The table collects the calculated minimum optical phonon frequency, maximum zone-centre phonon frequency without LO shift and volume per atom of 11 crystals of space group C2, obtained with MACE-MPA-0 as implemented in MACE.

\begin{tabular}{lrrr}
\hline
crystal & min. optical phonon at Γ (cm⁻¹) & max. phonon at Γ, no LO shift (cm⁻¹) & volume per atom (Å³) \\
\hline
Al2Au2SeS3 & -38.0 & 388.79 & 22.3 \\
CuAuSi4Sn4 & 17.3 & 334.94 & 20.8 \\
Sn3Pb2C5 & 69.9 & 472.56 & 17.1 \\
ZrCoSi2Ge2 & -73.6 & 331.38 & 15.6 \\
Al8CoCu3 & 96.0 & 332.93 & 14.6 \\
AuSbP2O7 & -30.4 & 1066.62 & 14.1 \\
CdSi2SnO7 & 46.7 & 1027.08 & 12.4 \\
Lu2TaNbO8 & 99.9 & 788.81 & 12.1 \\
YTiTa2O8 & 94.8 & 726.27 & 12.0 \\
MgHfSi2O7 & -31.6 & 1093.28 & 11.8 \\
Si3Ge3N8 & 173.7 & 890.02 & 10.7 \\
\hline
\end{tabular}

Values of the maximum zone-centre phonon frequency without LO shift range from 331.38 cm⁻¹ for ZrCoSi2Ge2 to 1093.28 cm⁻¹ for MgHfSi2O7. Across the table, a higher maximum zone-centre phonon frequency without LO shift mostly coincides with a smaller volume per atom. An exception to this tendency is provided by Al2Au2SeS3 and ZrCoSi2Ge2: Al2Au2SeS3 has the higher maximum zone-centre phonon frequency without LO shift of the two (388.79 cm⁻¹ against 331.38 cm⁻¹), yet its volume per atom (22.3 Å³) is larger than that of ZrCoSi2Ge2 (15.6 Å³). A mean maximum zone-centre phonon frequency without LO shift of 940.41 cm⁻¹ is obtained for the 5 crystals that contain oxygen, and one of 458.44 cm⁻¹ for the rest. For CuAuSi4Sn4 and ZrCoSi2Ge2, the maximum zone-centre phonon frequency without LO shift is almost identical (334.94 cm⁻¹ against 331.38 cm⁻¹), whereas the volume per atom differs clearly (20.8 Å³ against 15.6 Å³). In the table, negative phonon frequencies denote imaginary frequencies, which indicate that the structure is not stable in this form.